Crystals that contain germanium compared by mean nearest-neighbour distance, formation energy and shear modulus

This table covers 6 crystals that contain germanium. Its columns hold the mean nearest-neighbour distance, formation energy and shear modulus, which we obtain from SevenNet-l3i5 calculations in SevenNet 0.13.0.

| crystal | structure | mean nearest-neighbour distance (Å) | formation energy (eV/atom) | shear modulus (GPa) |
|---|---|---|---|---|
| ZrGeN2 | R-3m | 2.315 | −0.41 | 26.32 |
| Ge4SeS7 | R3m | 2.448 | −0.17 | 24.10 |
| VSiGe | F222 | 2.525 | −0.30 | 78.23 |
| GeSeS | P4/mbm | 2.464 | −0.03 | 19.54 |
| Si16GeC3 | P1 | 2.118 | 0.14 | 44.10 |
| Si8Ge3C5 | Pm | 1.925 | 0.25 | 51.58 |

The mean nearest-neighbour distance does not follow the shear modulus in any clear way across these crystals. Of all entries, VSiGe shows the highest shear modulus (78.23 GPa), while GeSeS shows the lowest shear modulus (19.54 GPa).